## Calculated band gap and volume per atom for crystals of space group P4/nmm

Calculations with AM05 in SIESTA 5.4.2 gave band gap and volume per atom for 16 crystals of space group P4/nmm, as tabulated below.

| crystal | band gap (eV) | volume per atom (Å³) |
|---|---|---|
| ZrCu | 0.000 | 16.74 |
| SrGeN2 | 0.000 | 14.16 |
| AgMo | 0.000 | 16.26 |
| ZrCuSi2 | 0.000 | 15.08 |
| TiAg | 0.000 | 16.42 |
| Cu2Ag | 0.000 | 13.72 |
| InCu2 | 0.000 | 15.41 |
| WO3 | 0.384 | 13.91 |
| KMgBi | 0.458 | 33.68 |
| KMgAs | 1.249 | 26.91 |
| KMgSb | 1.366 | 31.86 |
| LaAgSO | 1.448 | 18.24 |
| KMgP | 1.783 | 24.99 |
| SnClF | 2.429 | 19.46 |
| PbClF | 3.379 | 20.38 |
| Na2BrCl | 4.472 | 25.31 |

Volume per atom and band gap tend to rise together: where volume per atom is larger, band gap is usually larger. An exception: KMgBi has a volume per atom of 33.68 Å³ against 19.46 Å³ for SnClF, so the larger value, but a band gap of 0.458 eV against 2.429 eV, which is smaller.

KMgP and Na2BrCl have nearly the same volume per atom, 24.99 Å³ and 25.31 Å³, but clearly different band gap: 1.783 eV against 4.472 eV. Mean volume per atom is 29.36 Å³ for the 4 crystals that contain magnesium and 17.09 Å³ for the rest. Volume per atom increases steadily down the group: KMgP 24.99 Å³, KMgAs 26.91 Å³, KMgSb 31.86 Å³, KMgBi 33.68 Å³.

With AM05, calculated band gaps tend to fall below measured values.